**Crystals that contain zirconium: maximum zone-centre phonon frequency without LO shift, formation energy and Young's modulus**

Using UPET with PET-OMat-S, we computed the maximum zone-centre phonon frequency without LO shift, formation energy and Young's modulus of 13 crystals that contain zirconium. The table summarizes the results.

| crystal | structure | max. phonon at Γ, no LO shift (cm⁻¹) | formation energy (eV/atom) | Young's modulus (GPa) |
|---|---|---|---|---|
| ZrSi7Ge3C5 | Pm | 869.32 | 0.1145 | 199.29 |
| Zr3Hf2NbN6 | P3m1 | 632.69 | -1.6454 | 353.46 |
| Zr5HfN6 | P-6m2 | 620.12 | -1.7688 | 346.50 |
| Zr2NbMo3N6 | P3m1 | 600.83 | -0.8383 | 143.54 |
| ZrMo3N4 | Cmmm | 559.25 | -0.5583 | 189.77 |
| ZrHf2WN4 | P2/m | 555.77 | -1.3461 | 296.83 |
| CaZrNi6B | P4mm | 482.92 | -0.3084 | 114.85 |
| Zr4HfN5 | I4/m | 479.61 | -1.8181 | 331.22 |
| Zr2NCl | P-6m2 | 456.53 | -1.1935 | 195.19 |
| ZrNb2PdSi4 | Pm | 420.08 | -0.5115 | 139.54 |
| Zr2AsN | P4/mmm | 350.51 | -0.9128 | 219.60 |
| SrZrAl8 | C2/m | 337.45 | -0.1427 | 74.22 |
| ZrHf2V | Imm2 | 197.58 | 0.1414 | 61.56 |

Of all entries, Zr3Hf2NbN6 has the highest Young's modulus, at 353.46 GPa, and ZrHf2V the lowest, at 61.56 GPa. Broadly, a higher Young's modulus goes with a lower formation energy in this set. Despite a Young's modulus of 199.29 GPa, higher than the 143.54 GPa of Zr2NbMo3N6, ZrSi7Ge3C5 has a formation energy of 0.1145 eV/atom, which is higher than the -0.8383 eV/atom of Zr2NbMo3N6. The 8 crystals that contain nitrogen have a mean Young's modulus of 259.51 GPa, the others 117.89 GPa.